# Computed mean nearest-neighbour distance and density across crystals that contain copper

Calculations with LDA in Quantum ESPRESSO give the mean nearest-neighbour distance and density of 11 crystals that contain copper, collected in the table below. The column for mean atomic mass is the exception here: it is read off the formula, not computed.

| crystal | structure | mean nearest-neighbour distance (Å) | mean atomic mass (u) | density (g/cm³) |
|---|---|---|---|---|
| Cu3PtAs2 | P-4m2 | 2.43 | 89 | 10.46 |
| Ti2CuRu | P4/mmm | 2.61 | 65 | 7.94 |
| CuAgIrRu | P3m1 | 2.61 | 116 | 14.15 |
| AlCu | P4/mmm | 2.54 | 45 | 6.00 |
| GaCo2CuO4 | C2/m | 1.88 | 39 | 6.77 |
| SrCaCu4Si4 | Cmmm | 2.50 | 49 | 5.22 |
| InCuO2 | P6_3/mmc | 1.89 | 53 | 6.66 |
| CuRhO2 | R-3m | 1.86 | 50 | 7.34 |
| CuHg3 | Fm-3m | 2.88 | 166 | 15.03 |
| Ca2CuCl2O2 | I4/mmm | 2.27 | 35 | 3.95 |
| InCoCu | P3m1 | 2.53 | 79 | 10.04 |

Where the mean atomic mass is higher, the density is mostly higher too. The tendency has exceptions, among them SrCaCu4Si4 and GaCo2CuO4. Although the mean atomic mass of SrCaCu4Si4 is higher, at 49 u against 39 u, its density is lower: 5.22 g/cm³ against 6.77 g/cm³. Despite the heavier atoms of SrCaCu4Si4, its density falls below that of GaCo2CuO4. The reason is that each of its atoms takes up 15.72 Å³, compared with 9.66 Å³ for GaCo2CuO4. CuHg3 tops the list for density with 15.03 g/cm³, while Ca2CuCl2O2 comes last with 3.95 g/cm³.